We calculated the band gap, effective hole mass and density of 8 crystals of space group Cm that contain sulfur with PBEsol, using VASP 6.6.1, and the results are collected in the table.

| crystal | band gap (eV) | hole mass (mₑ) | density (g/cm³) |
|---|---|---|---|
| Zn3Cd3Te5S | 0.6 | 0.2 | 5.70 |
| Tl3AsSe2S | 0.3 | 0.3 | 7.69 |
| Zn4TeSeS2 | 0.9 | 0.3 | 5.00 |
| Zn5Cd3S8 | 1.5 | 0.4 | 4.51 |
| ZnPb4SeS4 | 0.8 | 0.5 | 7.13 |
| Mg3CdSe2S2 | 2.1 | 0.5 | 3.41 |
| Mg2ZnCd2Se2S3 | 1.5 | 0.7 | 4.11 |
| Mg10TeSe8S | 1.8 | 0.8 | 3.25 |

No crystal in the table exceeds Mg10TeSe8S in effective hole mass, which reaches 0.8 mₑ there, and none falls below Zn3Cd3Te5S, at 0.2 mₑ. If we compare the effective hole mass with the band gap, we find that the two rise together for the most part. One exception is ZnPb4SeS4 compared with Zn5Cd3S8. Although the effective hole mass of ZnPb4SeS4 is larger, at 0.5 mₑ against 0.4 mₑ, its band gap of 0.8 eV is smaller than the 1.5 eV of Zn5Cd3S8. The mean effective hole mass is 0.7 mₑ for the 3 crystals that contain magnesium and 0.3 mₑ for all the others.